For 12 crystals of space group P3m1 that contain sulfur, the table gives the elastic constant C11 and elastic constant C44 as calculated with PBEsol in GPAW.

```json
[
  {"crystal": "ZnBeS2", "C11 (GPa)": 142.7, "C44 (GPa)": 38},
  {"crystal": "Zn3CdS4", "C11 (GPa)": 109.5, "C44 (GPa)": 23},
  {"crystal": "Zn2TeS", "C11 (GPa)": 98.1, "C44 (GPa)": 22},
  {"crystal": "Sc2CS", "C11 (GPa)": 110.4, "C44 (GPa)": 18},
  {"crystal": "Cd4TeSeS2", "C11 (GPa)": 73.6, "C44 (GPa)": 13},
  {"crystal": "Cd2HgTeS2", "C11 (GPa)": 76.8, "C44 (GPa)": 13},
  {"crystal": "Cd2TeS", "C11 (GPa)": 68.0, "C44 (GPa)": 12},
  {"crystal": "Mg2TeS", "C11 (GPa)": 64.9, "C44 (GPa)": 12},
  {"crystal": "Pb2SeS", "C11 (GPa)": 55.5, "C44 (GPa)": 12},
  {"crystal": "Hg4Se3S", "C11 (GPa)": 72.4, "C44 (GPa)": 12},
  {"crystal": "Hg2TeS", "C11 (GPa)": 64.5, "C44 (GPa)": 10},
  {"crystal": "Mg2HgTe2S", "C11 (GPa)": 65.0, "C44 (GPa)": 10}
]
```

- The elastic constant C11 ranges from 55.5 GPa for Pb2SeS to 142.7 GPa for ZnBeS2.
- Where the elastic constant C44 is higher, the elastic constant C11 is usually higher too.
- Pb2SeS goes against this: its elastic constant C44 is higher than that of Mg2HgTe2S (12 GPa against 10 GPa), yet its elastic constant C11 is lower (55.5 GPa against 65.0 GPa).
- The elastic constant C11 averages 116.8 GPa among the 3 crystals that contain zinc and 72.3 GPa among the rest.